## Crystals that contain zirconium: band gaps

For 9 crystals that contain zirconium, the band gaps are given in the following table. The values were obtained from calculations with RPBE in GPAW 26.7.0. The crystal structures used here had been relaxed beforehand with a different method, PBEsol. It should be kept in mind that the mean atomic mass follows from the formula and is not a result of the calculations.

| crystal | mean atomic mass (u) | band gap (eV) |
|---|---|---|
| Sr2ZrHfO6 (I4/m) | 54.1 | 4.0 |
| BaCaZr2O6 (P4/mmm) | 45.6 | 3.3 |
| BaZr2SnO6 (P4/mmm) | 53.4 | 3.2 |
| LiScZr2O6 (I-42m) | 33.0 | 3.2 |
| ZrTiPb2O6 (R3m) | 64.9 | 2.6 |
| Zr2SnPbO6 (P4/mmm) | 60.4 | 2.1 |
| ZrHf3Se8 (P-42m) | 104.9 | 0.5 |
| Zr7WN8 (P-3m1) | 58.4 | 0.0 |
| ZrHfN2 (P4/mmm) | 74.4 | 0.0 |

In general, the mean atomic mass tends to be lower where the band gap is larger. This is a tendency, not a strict rule. The trend does not hold everywhere. Compared with LiScZr2O6, Sr2ZrHfO6 has a larger band gap (4.0 eV against 3.2 eV), but its mean atomic mass is higher (54.1 u against 33.0 u). Measured band gaps are usually larger than those calculated with RPBE. These results do not indicate whether each crystal can be made. Some of the crystals have so far been described only on paper.